Listed below are 7 carbon-doped crystals that contain germanium together with their distance to the site's neighbours, change in volume per atom and gap between filled and empty levels. All values were calculated with PBEsol using GPAW.

```
crystal   crystal structure                     defect  mean distance to neighbours (Å)  change in volume (%)  gap between filled and empty levels (eV)
SiGe7                  Amm2  C-doped, cell of 32 atoms                           2.0796                 -3.88                                      0.00
SiGe                     Cm  C-doped, cell of 32 atoms                           2.0122                 -4.21                                      0.34
Si4Ge5Sn                 Cm  C-doped, cell of 30 atoms                           2.0553                 -4.35                                      0.17
Si2Ge                 P-3m1  C-doped, cell of 24 atoms                           2.0572                 -5.12                                      0.09
GeSnTe2                 R3m  C-doped, cell of 32 atoms                           2.8655                 -1.57                                      0.14
Si3Ge4Sn               Pmm2  C-doped, cell of 32 atoms                           2.1081                 -3.81                                      0.14
Si3Ge                   R3m  C-doped, cell of 48 atoms                           1.9986                 -2.79                                      0.37
```

The largest gap between filled and empty levels in the table is found for C-doped Si3Ge (0.37 eV), the smallest for C-doped SiGe7 (0.00 eV). Distance to the site's neighbours and gap between filled and empty levels tend to run in opposite directions: where the distance to the site's neighbours is larger, the gap between filled and empty levels is mostly smaller. C-doped GeSnTe2 and C-doped SiGe7 go against this. Although the distance to the site's neighbours of C-doped GeSnTe2 (2.8655 Å) is larger than that of C-doped SiGe7 (2.0796 Å), a larger gap between filled and empty levels is obtained for C-doped GeSnTe2: 0.14 eV against 0.00 eV.